## Calculated densities of states near the Fermi level for crystals that contain nitrogen

We calculate the densities of states near the Fermi level of 10 crystals that contain nitrogen with r2SCAN, running VASP 6.6.1, and collect the results in this table. The calculations start from structures already relaxed with PBE. The mean atomic mass column needs only the formula of each crystal, not a calculation.

\begin{tabular}{lrr}
\hline
crystal & mean atomic mass (u) & DOS within 0.2 eV of the Fermi level (states/eV per atom) \\
\hline
ZrHf3CN3 (I4mm) & 85 & 0.257 \\
ZrMoN2 (P-3m1) & 54 & 0.308 \\
Ga3InSb3N (R3m) & 88 & 0.360 \\
Nb5CN4 (I4/m) & 53 & 0.367 \\
HfTi2CN2 (I4/mmm) & 52 & 0.370 \\
ScTi3N4 (Pm-3m) & 31 & 0.384 \\
ZrHfN (Pmn2\_1) & 95 & 0.407 \\
HfTiN (Pmn2\_1) & 80 & 0.429 \\
TiNbN2 (P-6m2) & 42 & 0.466 \\
HfMoN2 (P3m1) & 76 & 0.478 \\
\hline
\end{tabular}

The table's highest density of states near the Fermi level belongs to HfMoN2 (0.478 states/eV per atom), its lowest to ZrHf3CN3 (0.257 states/eV per atom). Across these crystals, the density of states near the Fermi level and the mean atomic mass do not relate in any obvious pattern. For the 3 crystals that contain zirconium, the density of states near the Fermi level averages 0.324 states/eV per atom, compared with 0.408 states/eV per atom for the rest. With densities of states near the Fermi level of 0.360 states/eV per atom and 0.367 states/eV per atom, Ga3InSb3N and Nb5CN4 are almost alike in this respect. Their mean atomic masses, 88 u and 53 u, are not.